Defect formation energy, maximum shift of a host atom and outward shift of the neighbours computed for scandium vacancies

Here are 12 scandium vacancies with their defect formation energy, maximum shift of a host atom and outward shift of the neighbours. The values were calculated with PET-OMAD-S, using UPET.

| crystal | crystal structure | defect | defect formation energy (eV) | max. shift of a host atom (Å) | mean outward shift of neighbours (Å) |
|---|---|---|---|---|---|
| LaScPd6 | P4/mmm | Sc vacancy, cell of 31 atoms | 5.11 | 0.06 | 0.0 |
| ScHf2C3 | P-3m1 | Sc vacancy, cell of 23 atoms | 8.51 | 0.09 | 0.1 |
| ScN | rock salt | Sc vacancy, cell of 53 atoms | 9.09 | 0.13 | 0.1 |
| YSc5N6 | P-3m1 | Sc vacancy (site 2 of 3), cell of 35 atoms | 9.68 | 0.16 | 0.2 |
| ScRh3B | Pm-3m | Sc vacancy, cell of 39 atoms | 5.81 | 0.02 | 0.0 |
| ScHfSi | P6_3/mmc | Sc vacancy, cell of 35 atoms | 2.16 | 0.27 | -0.1 |
| ScC | rock salt | Sc vacancy, cell of 53 atoms | 7.80 | 0.15 | 0.2 |
| ScAl2As3 | P-6m2 | Sc vacancy, cell of 23 atoms | 3.88 | 0.10 | 0.0 |
| ScTaC2 | Pmmn | Sc vacancy, cell of 31 atoms | 7.52 | 0.08 | 0.1 |
| Sc2CO | P-6m2 | Sc vacancy (next to 2 C and 3 O), cell of 31 atoms | 5.66 | 0.26 | 0.2 |
| Y2Sc3N5 | R-3m | Sc vacancy (site 2 of 2), cell of 39 atoms | 9.84 | 0.14 | 0.1 |
| ScPdSb | half-Heusler | Sc vacancy, cell of 23 atoms | 3.60 | 0.04 | 0.0 |

The defect formation energy is highest for the Sc vacancy in Y2Sc3N5 (9.84 eV) and lowest for the Sc vacancy in ScHfSi (2.16 eV). As a rough guide, the crystals whose outward shift of the neighbours is larger are mostly also the ones whose defect formation energy is higher. Compare the Sc vacancy in ScC with the Sc vacancy in Y2Sc3N5: the outward shift of the neighbours is 0.2 Å for the Sc vacancy in ScC and 0.1 Å for the Sc vacancy in Y2Sc3N5, so the Sc vacancy in ScC has the larger outward shift of the neighbours. Even so, its defect formation energy of 7.80 eV is lower than the 9.84 eV of the Sc vacancy in Y2Sc3N5. Averaged over the 3 crystals that contain nitrogen, the defect formation energy is 9.54 eV. For the remaining crystals the mean is 5.56 eV.

These are neutral defects, with energies given for exchange of atoms with the pure elements.